Results for crystals of space group P31m: mean nearest-neighbour distance and formation energy

Here we look at 13 crystals of space group P31m. For each one the table gives mean nearest-neighbour distance and formation energy, calculated with PET-OMAD-S using UPET.

| crystal | mean nearest-neighbour distance (Å) | formation energy (eV/atom) |
|---|---|---|
| Al5InSb6 | 2.673 | -0.11 |
| Zn6P3I2Br | 2.381 | -0.34 |
| ZnCd5Te6 | 2.737 | -0.38 |
| Al5InAs6 | 2.469 | -0.39 |
| Zn3Hg3TeSe2S3 | 2.421 | -0.41 |
| Al2In3BN6 | 1.819 | -0.43 |
| MgZn5Te3S3 | 2.426 | -0.59 |
| Y2Ga3InN6 | 2.011 | -0.71 |
| TaVCN | 2.126 | -0.80 |
| Mg2ZnSi3N6 | 1.784 | -0.86 |
| ZrHf3Ti2C3N3 | 2.193 | -1.28 |
| TaNbN2 | 2.080 | -1.31 |
| Al5GaN6 | 1.896 | -1.35 |

- The largest mean nearest-neighbour distance in this set belongs to ZnCd5Te6, and the smallest mean nearest-neighbour distance belongs to Mg2ZnSi3N6. Their values are 2.737 Å and 1.784 Å.
- Most crystals with a larger mean nearest-neighbour distance also have a higher formation energy. This is a tendency, not a strict rule.
- The tendency does not hold everywhere. Take ZrHf3Ti2C3N3 and Al2In3BN6. The mean nearest-neighbour distance of ZrHf3Ti2C3N3 is 2.193 Å and that of Al2In3BN6 is 1.819 Å, so ZrHf3Ti2C3N3 has the larger mean nearest-neighbour distance. Even so, the formation energy of ZrHf3Ti2C3N3 is lower than that of Al2In3BN6, -1.28 eV/atom compared with -0.43 eV/atom.

Not every crystal in this list is known to be makeable. Calculations like these do not settle that question, and some of the crystals exist only on paper.